## Results for crystals that contain tin: volume per atom, formation energy and band gap

In this table you will find 10 crystals that contain tin. I computed their volume per atom, formation energy and band gap with HSE06, running VASP 6.6.1. The mean atomic mass is taken from the formula, so it is not a calculated result like the rest of the table.

| crystal | structure | volume per atom (Å³) | mean atomic mass (u) | formation energy (eV/atom) | band gap (eV) |
|---|---|---|---|---|---|
| SnSiO4 | P4_122 | 21.920 | 35.13 | −2.09 | 4.7 |
| BaSrSnO4 | Cmc2_1 | 15.628 | 58.24 | −2.45 | 4.4 |
| Sr2ZrSnO6 | P4/mmm | 13.790 | 48.12 | −2.86 | 4.4 |
| Li8SnPbO8 | Amm2 | 10.670 | 28.30 | −1.80 | 3.6 |
| ZrGe2SnO6 | P4/mmm | 13.297 | 45.12 | −1.53 | 2.5 |
| ZnBeGeSnP4 | Ama2 | 19.949 | 48.70 | −0.23 | 0.7 |
| Ga2CdSnAs4 | I-42m | 25.511 | 83.78 | −0.32 | 0.6 |
| Ni3Sn | Cu3Au type | 12.505 | 73.70 | −0.18 | 0.0 |
| Au3Sn | Fm-3m | 19.176 | 177.41 | −0.01 | 0.0 |
| TaSn | zinc blende | 30.925 | 149.83 | 1.67 | 0.0 |

I find the highest formation energy for TaSn, at 1.67 eV/atom, and the lowest for Sr2ZrSnO6, at −2.86 eV/atom. As a rough rule, the higher the formation energy, the smaller the band gap, with some exceptions.

I would point to SnSiO4 and Sr2ZrSnO6 as a case that goes against this. Although SnSiO4 has the higher formation energy (−2.09 eV/atom, compared with −2.86 eV/atom), its band gap (4.7 eV) is larger than that of Sr2ZrSnO6 (4.4 eV). If I average the formation energy over the 5 crystals that contain oxygen, I get −2.15 eV/atom. For the rest the mean is 0.19 eV/atom.